Here are 11 point defects in crystals that contain zirconium. The maximum shift of a host atom, defect formation energy, maximum gap near the Fermi level and outward shift of the neighbours in each row come from r2SCAN+D3(BJ) calculations run in the unnamed plane-wave code.

| crystal | crystal structure | defect | max. shift of a host atom (Å) | defect formation energy (eV) | max. gap near the Fermi level (eV) | mean outward shift of neighbours (Å) |
|---|---|---|---|---|---|---|
| ZrHf2N4 | Cmcm | Hf-on-Zr antisite, cell of 42 atoms | 0.022 | 0.0 | 0.2 | -0.01 |
| ZrHf2Se6 | C2/m | Zr-on-Hf antisite, cell of 27 atoms | 0.020 | -0.1 | 0.7 | 0.02 |
| Zr2TiSe4S2 | P3m1 | Se vacancy (site 4 of 4), cell of 35 atoms | 0.025 | 3.7 | 0.3 | 0.02 |
| ZrSeS | P3m1 | S-on-Se antisite (site 1 of 3), cell of 36 atoms | 0.028 | -0.5 | 0.7 | -0.03 |
| Zr2SeS3 | P3m1 | Se-on-S antisite (site 3 of 3), cell of 54 atoms | 0.032 | 0.5 | 0.8 | 0.03 |
| ZrSiC2 | R3m | Si vacancy, cell of 63 atoms | 0.547 | 7.1 | 0.9 | 0.45 |
| ZrTiSe2S2 | P3m1 | S-on-Se antisite (next to 3 Ti), cell of 24 atoms | 0.034 | -0.3 | 0.3 | -0.03 |
| Zr3Se4S2 | P-3m1 | Se-on-S antisite, cell of 36 atoms | 0.039 | 0.5 | 0.6 | 0.03 |
| Zr2Hf3Se7S3 | P3m1 | Se-on-S antisite (site 3 of 3), cell of 45 atoms | 0.051 | 0.5 | 0.6 | 0.04 |
| ZrHf3S8 | C2/m | Hf vacancy (site 2 of 2), cell of 23 atoms | 0.843 | 7.6 | 1.4 | 0.05 |
| ZrI2Cl2 | P2/c | I vacancy, cell of 29 atoms | 0.693 | 2.5 | 1.2 | 0.66 |

The maximum gap near the Fermi level ranges from 0.2 eV for the Hf-on-Zr antisite in ZrHf2N4 up to 1.4 eV for the Hf vacancy in ZrHf3S8. Crystals with a larger maximum gap near the Fermi level mostly have a larger outward shift of the neighbours too. The S-on-Se antisite in ZrSeS and the Se vacancy in Zr2TiSe4S2 go against this. The S-on-Se antisite in ZrSeS has the larger maximum gap near the Fermi level, 0.7 eV to 0.3 eV, while its outward shift of the neighbours of -0.03 Å is smaller than the 0.02 Å of the Se vacancy in Zr2TiSe4S2. Averaged over the 7 crystals that contain selenium, the maximum gap near the Fermi level is 0.6 eV. Over the remaining ones it is 0.9 eV.

The energies are for neutral defects, and the reference for added or removed atoms is the pure elements.